## Calculated ionisation energy, minimum direct gap and electron affinity for films that contain calcium

For each of 12 films that contain calcium, the ionisation energy, minimum direct gap and electron affinity were calculated with PBE0@PBE, using GPAW 26.7.0, and are entered in the table. Before these runs the structures were relaxed with a different method, PBEsol.

| crystal | crystal structure | film | ionisation energy (eV) | minimum direct gap (eV) | electron affinity (eV) |
|---|---|---|---|---|---|
| CaPbTe2(11-20) | R-3m | 6.8 Å | 4.767 | 1.61 | 3.16 |
| Ca4SiGe(101) | P4/mmm | 4.1 Å | 3.283 | 1.73 | 1.74 |
| CaMg2Bi2(0001) | P-3m1 | 7.6 Å | 4.541 | 1.91 | 2.63 |
| Ca2ZrSnS6(010) | P2_1/c | 3.5 Å | 6.268 | 2.83 | 3.45 |
| Ca2OsH6(111) | Fm-3m | 12.4 Å | 5.096 | 4.65 | 0.58 |
| CaH2(010) | Pnma | 5.3 Å | 5.300 | 4.83 | 0.57 |
| SrCaO4(100) | I422 | 4.9 Å | 5.751 | 5.01 | 0.75 |
| BaCaH2Cl2(100) | – | 9 Å, Ca at the surface | 7.074 | 6.03 | 1.16 |
| Ca2BrCl3(11-20) | P-6m2 | 7.1 Å | 7.628 | 6.21 | 1.45 |
| Ca2PbF6(10-10) | P-3m1 | 6.8 Å | 8.290 | 7.17 | 1.49 |
| CaZnF4(010) | Cmmm | 14.1 Å | 10.273 | 7.68 | 2.60 |
| CaLiAlF6(11-20) | P312 | 10.0 Å | 10.712 | 9.25 | 1.46 |

On the whole, crystals with a larger minimum direct gap also have a higher ionisation energy, though not without exception. CaH2(010) goes against this: its minimum direct gap is larger than that of Ca2ZrSnS6(010) (4.83 eV against 2.83 eV), yet its ionisation energy of 5.300 eV is lower than the 6.268 eV of Ca2ZrSnS6(010). Averaged over the 3 crystals that contain fluorine, the ionisation energy is 9.758 eV. The remaining crystals average 5.523 eV. The highest ionisation energy in the table is that of CaLiAlF6(11-20) (10.712 eV), the lowest that of Ca4SiGe(101) (3.283 eV).